Results: formation energy and elastic constant C13 of crystals of space group R-3m

For 11 crystals of space group R-3m, we calculated the formation energy and elastic constant C13 with PBEsol in CP2K 2026.2, and the results are collected below.

| crystal | formation energy (eV/atom) | C13 (GPa) |
|---|---|---|
| RbN3 | -0.2222 | 13.6 |
| Ca3La3CdPb | -0.2105 | 15.3 |
| Ca3La3Cd2 | -0.0725 | 16.0 |
| CsNaF2 | -2.5797 | 20.7 |
| RbYS2 | -1.9592 | 26.2 |
| LuTlSe2 | -1.3052 | 30.4 |
| YTlSe2 | -1.3753 | 30.7 |
| ScTlSe2 | -1.2562 | 32.6 |
| ZnPbS2 | -0.4936 | 57.9 |
| YInN2 | -0.9128 | 92.3 |
| ScInN2 | -0.9732 | 98.6 |

ScInN2 has the highest elastic constant C13 in the table, at 98.6 GPa, while RbN3 has the lowest elastic constant C13, at 13.6 GPa. There is no clear trend linking the elastic constant C13 to the formation energy in this set.